Table of crystals of three elements with computed Fermi velocity and density of states near the Fermi level

We computed Fermi velocity and density of states near the Fermi level with HISS in the unnamed code for 10 crystals of three elements, and the table gives the results. Before these calculations, the crystal structures were relaxed with a different method, r2SCAN.

| crystal | structure | mean Fermi velocity (×10⁵ m/s) | DOS within 0.2 eV of the Fermi level (states/eV per atom) |
|---|---|---|---|
| Ti2TaBi | P4/mmm | 3.9 | 0.66 |
| Ti2InN | R3m | 4.1 | 0.40 |
| Ti2AlN | R3m | 5.2 | 0.32 |
| BaPdAs | P-6m2 | 7.9 | 0.31 |
| TiAlCu2 | Heusler | 6.9 | 0.31 |
| InNiCu2 | P4/mmm | 9.7 | 0.29 |
| AlNiCu2 | P4/mmm | 9.0 | 0.29 |
| MgTaPt2 | P4/mmm | 8.5 | 0.26 |
| MgNbPt2 | P4/mmm | 8.4 | 0.25 |
| Ti2SiN | R3m | 7.5 | 0.22 |

Of all entries, Ti2TaBi has the highest density of states near the Fermi level, at 0.66 states/eV per atom, and Ti2SiN the lowest, at 0.22 states/eV per atom. The density of states near the Fermi level and the Fermi velocity tend to move in opposite directions: where the density of states near the Fermi level is higher, the Fermi velocity is mostly lower. The tendency does not hold for InNiCu2 and Ti2SiN. The density of states near the Fermi level is 0.29 states/eV per atom for InNiCu2 and 0.22 states/eV per atom for Ti2SiN, while the Fermi velocity is 9.7 ×10⁵ m/s and 7.5 ×10⁵ m/s respectively, so the Fermi velocity of InNiCu2 is higher.